For 14 crystals that contain carbon I computed the volume per atom, formation energy and density of states near the Fermi level with r2SCAN. The calculations were carried out in the unnamed plane-wave code, and the table summarizes the results.

| crystal | volume per atom (Å³) | formation energy (eV/atom) | DOS within 0.2 eV of the Fermi level (states/eV per atom) |
|---|---|---|---|
| Sc2BC2 (I4/mmm) | 11.84 | -0.765 | 0.349 |
| HfWC2 (P-3m1) | 11.85 | -0.198 | 0.360 |
| Ti2Ta2VC5 (R-3m) | 10.30 | -0.845 | 0.323 |
| Ti2GeC (P6_3/mmc) | 13.29 | -0.925 | 0.395 |
| ZrTaC2 (C2/m) | 11.98 | -0.935 | 0.259 |
| TiTaCN (R3m) | 10.40 | -1.267 | 0.327 |
| Hf2Nb2CN3 (P4mm) | 11.39 | -1.413 | 0.328 |
| Nb2V2CN3 (Imm2) | 9.89 | -1.035 | 0.496 |
| TaWSi2C4 (P3m1) | 11.91 | 0.048 | 0.359 |
| TaVMoC3 (P3m1) | 10.16 | -0.389 | 0.536 |
| Zr3TaC4 (Cmmm) | 12.50 | -1.020 | 0.195 |
| ZrTi2C3 (I4/mmm) | 11.22 | -0.969 | 0.125 |
| Si7C3 (R3m) | 13.60 | 0.203 | 0.157 |
| ZrHf2CN2 (P3m1) | 12.10 | -1.686 | 0.259 |

Across this set, the formation energy does not follow the volume per atom in any clear way. Averaged over the 4 crystals that contain nitrogen, the formation energy is -1.350 eV/atom. For the other crystals the mean is -0.580 eV/atom.